This section treats 13 films that contain tin. The table gives their ionisation energy, band gap and electron affinity, each computed with HSE06@PBE in GPAW. The crystal structures used here come from an earlier relaxation with PBEsol.

| crystal | crystal structure | film | ionisation energy (eV) | band gap (eV) | electron affinity (eV) |
|---|---|---|---|---|---|
| SiGeSn2O8(010) | Cmm2 | 9.6 Å | 8.500 | 2.457 | 6.0 |
| SnO2(001) | rutile | 6.4 Å | 8.351 | 2.444 | 5.9 |
| SrSnS3(010) | Pnma | 5.8 Å | 6.842 | 2.607 | 4.2 |
| Na2CdSnTe4(100) | I-42m | 4.1 Å | 5.953 | 2.063 | 3.9 |
| BeSnP2(110) | I-42d | 7.6 Å | 5.609 | 1.262 | 4.3 |
| ZnSnP2(110) | I-42d | 8.0 Å | 5.595 | 1.317 | 4.3 |
| SnC(11-20) | wurtzite | 8.9 Å, H-capped | 5.098 | 3.038 | 2.1 |
| SiSn(11-20) | P3m1 | 6.4 Å, H-capped | 5.064 | 2.036 | 3.0 |
| GeSnN2(010) | Ima2 | 7.7 Å | 5.050 | 2.011 | 3.0 |
| Sn2PbO3(010) | P2_1/m | 5.9 Å | 5.002 | 1.621 | 3.4 |
| Ba2SnO4(001) | I4/mmm | 6.6 Å | 4.890 | 3.746 | 1.1 |
| Si3GeSn2(100) | Imm2 | 8.2 Å, H-capped | 4.824 | 1.510 | 3.3 |
| SnPb2TeSe2(010) | Imm2 | 6.2 Å | 4.322 | 1.228 | 3.1 |

The electron affinity spans a range from 1.1 eV for Ba2SnO4(001) to 6.0 eV for SiGeSn2O8(010). A larger electron affinity tends to go with a higher ionisation energy in this table. Compare Si3GeSn2(100) with SnC(11-20). The electron affinity of Si3GeSn2(100) is larger (3.3 eV against 2.1 eV), while its ionisation energy is lower (4.824 eV against 5.098 eV).